**Computed minimum direct gap and effective hole mass of crystals of three elements**

Listed here are 10 crystals of three elements with their minimum direct gap and effective hole mass. These are calculated values, obtained with HISS in the unnamed code, not measurements. All structures were first relaxed with HSE06. Only then were the listed properties calculated, with a different method.

```json
[
  {"crystal": "Ba2HfSe4", "structure": "I4/mmm", "minimum direct gap (eV)": 1.72, "hole mass (mₑ)": 0.7},
  {"crystal": "MgHgTe2", "structure": "I-42d", "minimum direct gap (eV)": 1.90, "hole mass (mₑ)": 0.3},
  {"crystal": "SrCa4O5", "structure": "C2/m", "minimum direct gap (eV)": 6.34, "hole mass (mₑ)": 0.9},
  {"crystal": "SrB2C2", "structure": "I4/mcm", "minimum direct gap (eV)": 1.89, "hole mass (mₑ)": 0.5},
  {"crystal": "In2GeTe", "structure": "I-42d", "minimum direct gap (eV)": 0.66, "hole mass (mₑ)": 0.1},
  {"crystal": "PbTiO3", "structure": "P4mm", "minimum direct gap (eV)": 4.47, "hole mass (mₑ)": 0.5},
  {"crystal": "Mg2V2O7", "structure": "C2/m", "minimum direct gap (eV)": 5.05, "hole mass (mₑ)": 2.3},
  {"crystal": "AgGaS2", "structure": "P3m1", "minimum direct gap (eV)": 2.49, "hole mass (mₑ)": 0.5},
  {"crystal": "MgTiO3", "structure": "R3c", "minimum direct gap (eV)": 6.20, "hole mass (mₑ)": 2.2},
  {"crystal": "Ba3MoO6", "structure": "C2/m", "minimum direct gap (eV)": 4.40, "hole mass (mₑ)": 1.7}
]
```

The largest minimum direct gap in the table belongs to SrCa4O5 (6.34 eV). The smallest minimum direct gap belongs to In2GeTe (0.66 eV). Broadly, the minimum direct gap follows the effective hole mass: a larger effective hole mass mostly goes with a larger minimum direct gap. Compare Ba2HfSe4 with MgHgTe2: the effective hole mass of Ba2HfSe4 is larger (0.7 mₑ against 0.3 mₑ), while its minimum direct gap is smaller (1.72 eV against 1.90 eV). This runs against the tendency. Averaged over the 5 crystals that contain oxygen, the minimum direct gap is 5.29 eV, compared with 1.73 eV for the rest.